### Surface energy and work function of films with (110) faces

The calculations used rev-vdW-DF2 in CP2K and cover 9 films with (110) faces. For each, the table gives the surface energy and work function.

| crystal | crystal structure | film | surface energy (J/m²) | work function (eV) |
|---|---|---|---|---|
| W(110) | bcc | 6.7 Å | 3.74 | 5.084 |
| HfTiN2(110) | P4/mmm | 8.8 Å | 1.77 | 2.548 |
| Hf2CN(110) | P4/mmm | 6.8 Å | 2.00 | 3.146 |
| TiNbGa2(110) | Pmmm | 9.1 Å | 1.73 | 4.863 |
| InP(110) | rock salt | 5.9 Å | 0.90 | 4.887 |
| CaHg(110) | CsCl type | 15.8 Å | 0.70 | 3.314 |
| Ti2AlCu(110) | Pmmm | 9.2 Å | 1.93 | 4.407 |
| WSiGe(110) | I4mm | 4.6 Å | 2.06 | 4.773 |
| HfPdBi(110) | I4mm | 11.9 Å | 1.20 | 4.144 |

Across the table, the surface energy spans from 0.70 J/m² for CaHg(110) up to 3.74 J/m² for W(110). In this table, the surface energy and the work function show no clear relation.